For 12 crystals of space group I4/mmm, the table gives the density and volume per atom. The values come from calculations with PBE, carried out in VASP. No calculation enters the mean atomic mass. It is derived from the formula of each crystal.

```
crystal  density (g/cm³)  volume per atom (Å³)  mean atomic mass (u)
GaAs2                5.0                  24.1                    73
NaSe3                5.0                  21.7                    65
Al2Te                4.7                  21.4                    61
Lu2SiF3              5.7                  21.2                    73
In2B                 6.7                  19.7                    80
Ge2S                 5.2                  18.8                    59
Nb                   8.4                  18.4                    93
ScAl3                2.9                  17.9                    31
TlRe3               19.3                  16.4                   191
BP4                  2.8                  15.7                    27
CuPd2F               7.9                  15.5                    74
Al3InN4              5.4                   9.7                    31
```

The density is highest for TlRe3 (19.3 g/cm³). It is lowest for BP4 (2.8 g/cm³). The mean atomic mass and the density mostly rise together in this table. GaAs2 and Al3InN4 form an exception. The mean atomic mass of GaAs2 (73 u) is higher than that of Al3InN4 (31 u). Even so, the density of GaAs2 (5.0 g/cm³) is lower than that of Al3InN4 (5.4 g/cm³). Density is mean atomic mass over volume per atom. The atoms of GaAs2 are heavier than those of Al3InN4. The volume per atom of GaAs2, at 24.1 Å³, exceeds that of Al3InN4, at 9.7 Å³, by a greater factor. Hence GaAs2 is the less dense of the two.